The table lists the ionisation energy and electron affinity of 8 films with (110) faces, calculated with optB88-vdW in SIESTA.

```
crystal        crystal structure                     film  ionisation energy (eV)  electron affinity (eV)
LiCl(110)              rock salt                    7.2 Å                    6.78                    1.57
ZrSnS4(110)                 Imma                   10.3 Å                    6.20                    5.28
SiC(110)             zinc blende          6.2 Å, H-capped                    5.40                    2.76
Cd3Te2Se(110)                  –  14 Å, Se at the surface                    5.38                    4.42
CdSnP2(110)                I-42d                    6.3 Å                    5.34                    4.77
Cd3Te2S(110)                   –   14 Å, S at the surface                    5.31                    4.49
CdTe(110)                      –  14 Å, Te at the surface                    5.21                    4.08
Si(110)                  diamond         11.5 Å, H-capped                    4.94                    3.82
```

In this table, the electron affinity and the ionisation energy show no clear relation.